We calculated densities of states near the Fermi level for 8 crystals that contain ruthenium with WC, using Elk, and put the results in the table below. Before any of this, the crystal structures were relaxed using PBE. The mean atomic mass is fixed by the formula alone and isn't an output of the calculations.

| crystal | structure | mean atomic mass (u) | DOS within 0.2 eV of the Fermi level (states/eV per atom) |
|---|---|---|---|
| Sc2Cu3Ru3C2 | P4mm | 60.78 | 0.4 |
| Ru2W | cubic Laves | 128.66 | 1.3 |
| TaRu2 | cubic Laves | 127.70 | 1.2 |
| TiRu | CsCl type | 74.47 | 0.3 |
| RhRu3 | P-6m2 | 101.53 | 0.9 |
| LaRu2As2 | I4/mmm | 98.18 | 0.5 |
| RuSi | CsCl type | 64.58 | 0.1 |
| RuW3 | P2/m | 163.15 | 0.9 |

The range of density of states near the Fermi level runs from 0.1 states/eV per atom for RuSi up to 1.3 states/eV per atom for Ru2W. There's a general trend here: the higher the density of states near the Fermi level, the higher the mean atomic mass, more or less. It doesn't hold for TaRu2 compared with RuW3. Its density of states near the Fermi level is higher (1.2 states/eV per atom against 0.9 states/eV per atom), yet its mean atomic mass, at 127.70 u, is lower than that of RuW3, at 163.15 u.